**Maximum atomic spin moment and maximum gap near the Fermi level of point defects in crystals that contain phosphorus**

Below are 9 point defects in crystals that contain phosphorus. For each one, the table shows the maximum atomic spin moment and maximum gap near the Fermi level that come out of our SCAN calculations in VASP. The geometry comes from another method: we relax each crystal structure with r2SCAN before computing anything else.

```
crystal	crystal structure	defect	max. spin moment of an atom (μB)	max. gap near the Fermi level (eV)
Al5AsP4	Imm2	P vacancy (site 1 of 2), cell of 29 atoms	0.06	0.801
YPO4	I4_1/amd	Ge-doped, cell of 36 atoms	0.10	6.207
BPO4	I-4	Sn-doped, cell of 30 atoms	0.15	4.953
Y2PF3	Cmmm	Si-doped, cell of 24 atoms	0.22	0.971
SiP	–	Si-on-P antisite (site 3 of 3), sheet, cell of 36 atoms	0.23	0.894
CdP2	Pna2_1	P vacancy (site 1 of 2), cell of 23 atoms	0.23	0.531
B6PN5	R3	O-doped, cell of 48 atoms	0.41	2.762
Al6PN5	Cm	Al vacancy (site 2 of 6), cell of 35 atoms	0.50	1.026
MgSiP2O8	Amm2	P vacancy (site 2 of 2), cell of 23 atoms	0.72	3.008
```

Sorting by maximum atomic spin moment doesn't sort the crystals by maximum gap near the Fermi level in any clear way. Ge-doped YPO4 has the largest maximum gap near the Fermi level in the table, 6.207 eV, and the P vacancy in CdP2 has the smallest, 0.531 eV.